Volume per atom and maximum zone-centre phonon frequency without LO shift of crystals of four elements

Collected here are 13 crystals of four elements together with their volume per atom and maximum zone-centre phonon frequency without LO shift, as calculated in VASP with PBEsol.

| crystal | structure | volume per atom (Å³) | max. phonon at Γ, no LO shift (cm⁻¹) |
|---|---|---|---|
| Ti2GaCuO6 | R3 | 10.06 | 687.2 |
| HfTi2CN2 | Immm | 10.29 | 702.9 |
| Mg2ZnCdO4 | C2/m | 10.42 | 537.9 |
| Li6PBrO5 | F-43m | 10.89 | 1004.4 |
| Hf2WSiO8 | I-4m2 | 11.64 | 940.0 |
| Al3CoNiPt | P4mm | 12.43 | 366.9 |
| ScTaPb2O6 | P4/mmm | 13.32 | 762.1 |
| Ga3SbAsP | Imm2 | 23.59 | 331.2 |
| In4As2PN | Cm | 23.85 | 451.3 |
| ZnAlSbS | R3m | 24.35 | 407.1 |
| GeSnTeSe | Pmm2 | 27.50 | 158.9 |
| CsRbPtCl6 | F-43m | 28.19 | 335.7 |
| CsLa2AsC | P4mm | 36.88 | 205.2 |

Crystals with a larger volume per atom tend to have a lower maximum zone-centre phonon frequency without LO shift. One exception is Li6PBrO5, which has a larger volume per atom than Ti2GaCuO6 (10.89 Å³ against 10.06 Å³) but a higher maximum zone-centre phonon frequency without LO shift (1004.4 cm⁻¹ against 687.2 cm⁻¹). Among these crystals, GeSnTeSe has the lowest maximum zone-centre phonon frequency without LO shift, 158.9 cm⁻¹, and Li6PBrO5 the highest, 1004.4 cm⁻¹.